**Density and density of states near the Fermi level across a set of crystals of space group I4/mmm**

For 6 crystals of space group I4/mmm, the table gives the density and density of states near the Fermi level obtained from PBEsol calculations in the unnamed plane-wave code.

| crystal | density (g/cm³) | DOS within 0.2 eV of the Fermi level (states/eV per atom) |
|---|---|---|
| Rh | 12.4 | 1.5 |
| NbPt8 | 20.1 | 0.9 |
| ThCr2Si2 | 7.8 | 0.9 |
| SrNi2Ge2 | 6.7 | 0.6 |
| Sr2IrO4 | 7.5 | 0.5 |
| Al7Ni | 3.4 | 0.3 |

Where the density is higher, the density of states near the Fermi level is usually higher too. An exception is NbPt8 against Rh: NbPt8 has the higher density of the two (20.1 g/cm³ against 12.4 g/cm³), yet its density of states near the Fermi level of 0.9 states/eV per atom is lower than that of Rh (1.5 states/eV per atom). Among these crystals, NbPt8 has the highest density, at 20.1 g/cm³, while Al7Ni has the lowest, at 3.4 g/cm³.